We begin with a table of 11 crystals of space group P-6m2, giving the net spin moment per atom, volume per atom and degree of spin polarisation near the Fermi level of each as calculated with PBEsol in the program VASP.

```
crystal,net moment per atom (μB),volume per atom (Å³),degree of spin polarisation (%)
Co2Ni2SiGe,0.1,10.9,12.64
ZnCoO2,0.8,11.1,90.51
Al2Co3Ru3,0.5,12.3,11.36
Ni6AuHg,0.3,12.3,65.52
Fe3Ni3Sn2,0.9,12.8,43.44
Ti2Co2SiGe,0.4,13.2,52.07
NiAgIr6,0.3,14.0,11.42
V3Te2Se,0.9,18.6,50.39
GdZnSi,2.4,19.4,21.17
Mn4Te3Se,1.9,20.1,27.99
TbCdAs,2.0,22.5,90.60
```

The volume per atom is largest for TbCdAs (22.5 Å³) and smallest for Co2Ni2SiGe (10.9 Å³). Crystals with a larger volume per atom tend, on the whole, to have a larger net spin moment per atom as well. Compare NiAgIr6 with ZnCoO2: NiAgIr6 has the larger volume per atom, 14.0 Å³ as against 11.1 Å³, and yet its net spin moment per atom (0.3 μB) is smaller than that of ZnCoO2 (0.8 μB). The 4 crystals that contain cobalt have a mean volume per atom of 11.9 Å³, while the others average 17.1 Å³.